Point defects in crystals that contain selenium: change in volume per atom and maximum gap near the Fermi level

The table lists the change in volume per atom and maximum gap near the Fermi level of 19 point defects in crystals that contain selenium, calculated with PBEsol in GPAW.

| crystal | crystal structure | defect | change in volume (%) | max. gap near the Fermi level (eV) |
|---|---|---|---|---|
| MgCd4Te4Se | Cm | 8.33% Sb | -0.2 | 0.690 |
| CuSeCN | R3m | As-doped, cell of 32 atoms | -0.6 | 1.559 |
| LiGaSe2 | P-4m2 | Cd-doped, cell of 32 atoms | 2.4 | 1.111 |
| Zn4SeS3 | Pm | 8.33% Cl | 2.3 | 1.661 |
| ZnCd2SeS2 | Imm2 | Br-doped, cell of 30 atoms | 2.2 | 1.018 |
| Sr4Se3S | R-3m | P-doped, cell of 32 atoms | 0.6 | 1.551 |
| Zn4TeSeS2 | Pmm2 | 25% Cl, −3% biaxial strain in the (010) plane | 4.1 | 0.452 |
| CaSe | rock salt | Cu-doped, cell of 32 atoms | -0.3 | 1.781 |
| Ge2Se3S | C2 | V-doped, cell of 36 atoms | -0.6 | 0.555 |
| SrLi4Se2Br2 | P4/mmm | Te-doped, cell of 36 atoms | 2.2 | 2.499 |
| LiYSe2 | R-3m | 14.3% Zr | -2.3 | 1.172 |
| Cd5Se2S3 | R3m | Te-doped, cell of 30 atoms | 1.3 | 0.372 |
| Ga2HgSe4 | I-4 | Al-doped, cell of 35 atoms | 0.0 | 0.977 |
| ZnSe | wurtzite | As-doped, cell of 36 atoms | -0.1 | 1.157 |
| BeSe | zinc blende | As-doped, cell of 54 atoms | 0.0 | 2.182 |
| NbCu3Se4 | P-42m | Sb-doped, −3% biaxial strain in the (001) plane, cell of 32 atoms | 0.0 | 1.015 |
| K4TeSe | R-3m | 25% I | 5.2 | 1.796 |
| Zn3CdTe2Se2 | Cmm2 | Ga-doped, cell of 32 atoms | -0.2 | 0.527 |
| ZnSe2 | Pa-3 | As-doped, cell of 24 atoms | -0.3 | 0.537 |

In this table, the maximum gap near the Fermi level and the change in volume per atom show no clear relation to each other. The change in volume per atom ranges from -2.3 % for LiYSe2 with 14.3% Zr to 5.2 % for K4TeSe with 25% I. The 4 crystals that contain tellurium have a mean change in volume per atom of 2.2 %, compared with 0.5 % for the others. For Cu-doped CaSe the maximum gap near the Fermi level is 1.781 eV and for K4TeSe with 25% I it is 1.796 eV, almost the same. Their change in volume per atom, at -0.3 % and 5.2 %, is clearly different.